Using SIESTA 5.4.2 at the PBE level, the net spin moments per atom were computed for 7 crystals that contain vanadium, and the table below reports them. The geometries entering the workflow had already been relaxed using PBEsol, not the method of the property calculations. Unlike the other columns, the mean atomic mass comes from the formula of each crystal rather than from the calculations.

| crystal | structure | net moment per atom (μB) | mean atomic mass (u) |
|---|---|---|---|
| Sc2V | P-6m2 | 0.3 | 47 |
| V2O3 | Ia-3 | 0.8 | 30 |
| RbVF3 | cubic perovskite | 0.0 | 39 |
| TiV2RuO8 | Cm | 0.0 | 32 |
| VBO3 | R-3c | 0.4 | 22 |
| VCr2O6 | P4_2/mnm | 0.6 | 28 |
| NbV3O8 | Pmmm | 0.3 | 31 |

As a broad tendency, the crystals with a higher mean atomic mass are the ones with a smaller net spin moment per atom, though not in every case. A counterexample appears with Sc2V and TiV2RuO8: with 47 u against 32 u, Sc2V has the higher mean atomic mass, and still its net spin moment per atom is larger, at 0.3 μB compared with 0.0 μB.